The table covers 6 crystals that contain lead. Its columns give the effective hole mass and band gap, as calculated with optB88-vdW in SIESTA. Structure relaxation was done earlier, with PBEsol. The column for mean atomic mass is taken from the formula of each crystal. It is not a calculated result.

| crystal | mean atomic mass (u) | hole mass (mₑ) | band gap (eV) |
|---|---|---|---|
| ZrSn2PbO6 (Fm-3m) | 63.18 | 0.5 | 1.862 |
| ScPb2SbO6 (P4/mmm) | 67.71 | 0.6 | 2.240 |
| CaTi3Pb2O9 (P4mm) | 49.47 | 0.7 | 1.885 |
| CaZr3Pb2O9 (P4mm) | 58.14 | 0.9 | 2.644 |
| Sr2ZrPbO6 (Fm-3m) | 56.97 | 1.3 | 2.627 |
| Ca2ZrPbO6 (Fm-3m) | 47.46 | 1.3 | 2.881 |

CaZr3Pb2O9 and Sr2ZrPbO6 have nearly the same band gap, 2.644 eV and 2.627 eV. Their effective hole mass differs clearly, at 0.9 mₑ and 1.3 mₑ. The band gap and the effective hole mass tend to rise together. A larger band gap usually goes with a larger effective hole mass. ScPb2SbO6 goes against this tendency when set beside CaTi3Pb2O9. Its band gap is larger (2.240 eV against 1.885 eV). Its effective hole mass is smaller (0.6 mₑ against 0.7 mₑ).